Shear modulus, minimum optical phonon frequency, volume per atom and bulk modulus of crystals of three elements

Listed below are 9 crystals of three elements together with their shear modulus, minimum optical phonon frequency, volume per atom and bulk modulus. These quantities were computed at the PET-OMat-S level, and UPET 0.3.1 was used for all calculations.

| crystal | shear modulus (GPa) | min. optical phonon at Γ (cm⁻¹) | volume per atom (Å³) | bulk modulus (GPa) |
|---|---|---|---|---|
| ZnCo3N (Pm-3m) | 95.7 | 167.8 | 10.497 | 188.7 |
| Ta2VO6 (Cmmm) | 83.8 | 38.1 | 11.981 | 182.6 |
| Ta2NbCo9 (P-3m1) | 116.7 | 93.9 | 12.038 | 217.2 |
| Hf3InN4 (Pm-3m) | 115.5 | 121.2 | 12.080 | 221.0 |
| B3AsP2 (Pmm2) | 136.9 | 145.5 | 12.467 | 141.3 |
| Co3WSi8 (Cmmm) | 29.9 | −158.4 | 13.898 | 152.3 |
| Zr4Sb5P3 (Pm) | 35.8 | 66.8 | 22.000 | 76.3 |
| AlGa2As3 (Imm2) | 39.2 | 75.6 | 23.723 | 61.8 |
| AlIn5P6 (P3m1) | 32.9 | 35.3 | 25.442 | 61.5 |

Of all entries, AlIn5P6 shows the largest volume per atom (25.442 Å³) and ZnCo3N the smallest (10.497 Å³). Crystals with a higher bulk modulus tend to have a smaller volume per atom. Contrary to this tendency, Hf3InN4 has a higher bulk modulus than ZnCo3N (221.0 GPa against 188.7 GPa), while its volume per atom is larger (12.080 Å³ against 10.497 Å³). The mean volume per atom amounts to 19.970 Å³ for the 3 crystals that contain phosphorus and to 14.036 Å³ for the others.

The phonon frequencies are given in the table, with imaginary frequencies shown as negative values. The appearance of an imaginary frequency indicates that the structure is not stable in this form.